For 13 crystals that contain lithium, the density and volume per atom were calculated with PBE, using VASP, and are listed below. The calculations do not determine the mean atomic mass, which the formula gives.

```
crystal   structure  mean atomic mass (u)  density (g/cm³)  volume per atom (Å³)
LiH5           Cmmm                  2.00             0.59                   5.6
Li3H2        Cmc2_1                  4.57             0.61                  12.4
NaLi2         P-6m2                 12.29             0.80                  25.7
LiH       NiAs type                  3.97             0.90                   7.3
LiBe4         P-6m2                  8.60             1.00                  14.2
Li3Cl2         C2/m                 18.34             1.58                  19.3
LiCl          P-6m2                 21.20             1.98                  17.8
LiBr           I4mm                 43.42             3.45                  20.9
LiSe           Pmmn                 42.96             3.99                  17.9
LiTbH4           P1                 28.32             4.62                  10.2
LiTbBr3        P4mm                 81.12             4.66                  28.9
Li2Mo3Sb     P4/mmm                 70.58             5.05                  23.2
LiZn3         Fm-3m                 50.77             5.88                  14.3
```

As a tendency, the crystals with the higher mean atomic masses also have the larger volumes per atom. Compared with NaLi2, LiZn3 has a higher mean atomic mass (50.77 u against 12.29 u) but a volume per atom that is smaller (14.3 Å³ against 25.7 Å³). This pair runs against the tendency. Averaged over the 4 crystals that contain hydrogen, the volume per atom is 8.9 Å³. For the remaining crystals it is 20.2 Å³. Volumes from PBE tend to be slightly above measured values. The densities are correspondingly slightly too low.